Table entries give the effective hole mass, minimum direct gap and effective electron mass for 8 crystals that contain oxygen. These values come from PBEsol calculations carried out in CP2K. The crystal structures had been relaxed with r2SCAN before these calculations. Not all of these crystals are necessarily possible to make. Calculations of this kind cannot show this, and some crystals exist only on paper.

| crystal | structure | hole mass (mₑ) | minimum direct gap (eV) | electron mass (mₑ) |
|---|---|---|---|---|
| SiGe3O8 | P2/m | 1.289 | 2.14 | 0.28 |
| KLaGeO4 | P4/nmm | 1.689 | 1.88 | 0.35 |
| ZrGe2O6 | Immm | 1.614 | 0.89 | 0.24 |
| LaYGa2O6 | I-42m | 0.812 | 3.48 | 0.70 |
| ScZn3InO6 | R3m | 1.476 | 1.00 | 0.25 |
| Y2O3 | P-3m1 | 0.850 | 4.38 | 0.75 |
| CaZnC2O6 | R-3 | 2.171 | 4.92 | 0.98 |
| BaSrZrTiO6 | Pmmm | 1.211 | 2.33 | 0.56 |

The minimum direct gap ranges from 0.89 eV for ZrGe2O6 to 4.92 eV for CaZnC2O6. The table shows a tendency for the effective electron mass to grow as the minimum direct gap grows.

The tendency does not hold for SiGe3O8 and KLaGeO4. Of the two, SiGe3O8 has the larger minimum direct gap, at 2.14 eV compared with 1.88 eV. Its effective electron mass, however, is smaller: 0.28 mₑ compared with 0.35 mₑ. A mean minimum direct gap of 1.64 eV is found for the 3 crystals that contain germanium. The rest of the table gives a mean of 3.22 eV.